For 7 crystals of space group R-3m that contain selenium, we calculated the elastic constant C12, density, elastic constant C11 and Young's modulus with PBE+D3(BJ), using the unnamed plane-wave code. The results are collected in the following table.

| crystal | C12 (GPa) | density (g/cm³) | C11 (GPa) | Young's modulus (GPa) |
|---|---|---|---|---|
| Bi2Te2Se | 20 | 7.87 | 79.30 | 58.0 |
| Bi4Te3Se3 | 22 | 7.85 | 81.01 | 58.3 |
| NaBiSe2 | 23 | 6.21 | 81.68 | 60.5 |
| Bi3SbSe6 | 24 | 7.33 | 88.45 | 60.5 |
| Sb2Se3 | 25 | 6.07 | 93.45 | 64.7 |
| In2Se3 | 35 | 6.22 | 97.13 | 53.9 |
| NaAsSe2 | 23 | 4.74 | 99.52 | 74.0 |

The density is highest for Bi2Te2Se (7.87 g/cm³) and lowest for NaAsSe2 (4.74 g/cm³). On the whole, a higher elastic constant C11 tends to come with a lower density.

An exception: Bi3SbSe6 has an elastic constant C11 of 88.45 GPa and NaBiSe2 one of 81.68 GPa, so the elastic constant C11 of Bi3SbSe6 is higher. Even so, the density of Bi3SbSe6 (7.33 g/cm³) is higher than that of NaBiSe2 (6.21 g/cm³). Compare Bi4Te3Se3 and NaBiSe2: with an elastic constant C11 of 81.01 GPa and 81.68 GPa, they are very close, yet the density is 7.85 g/cm³ for one and 6.21 g/cm³ for the other.